Volume per atom, formation energy and density in a set of crystals of space group F-43m that contain tungsten

For 8 crystals of space group F-43m that contain tungsten, I calculated volume per atom, formation energy and density with PBE in VASP 6.6.1, and the table collects them. Keep in mind that the mean atomic mass is simply worked out from the formula.

| crystal | volume per atom (Å³) | mean atomic mass (u) | formation energy (eV/atom) | density (g/cm³) |
|---|---|---|---|---|
| BaSrMgWO6 | 13.3 | 52.91 | −2.74 | 6.606 |
| NaSrLaWO6 | 15.7 | 52.94 | −2.58 | 5.588 |
| KSrNbWO6 | 13.0 | 49.95 | −2.52 | 6.403 |
| KCaNbWO6 | 12.8 | 45.19 | −2.47 | 5.885 |
| CsSrNbWO6 | 13.6 | 59.33 | −2.37 | 7.270 |
| KMgNbWO6 | 12.6 | 43.61 | −2.17 | 5.746 |
| GaW4S8 | 18.1 | 81.66 | −0.65 | 7.483 |
| TiAl4W | 15.3 | 56.61 | −0.09 | 6.139 |

Of all entries, GaW4S8 shows the largest volume per atom, 18.1 Å³, and KMgNbWO6 the smallest, 12.6 Å³. By and large, the mean atomic mass is higher for crystals whose volume per atom is larger. NaSrLaWO6 goes against this: its volume per atom is larger than that of CsSrNbWO6 (15.7 Å³ against 13.6 Å³), yet its mean atomic mass is lower, 52.94 u against 59.33 u. Going down the group in KMgNbWO6 12.6 Å³, KCaNbWO6 12.8 Å³, KSrNbWO6 13.0 Å³, the volume per atom rises at every step.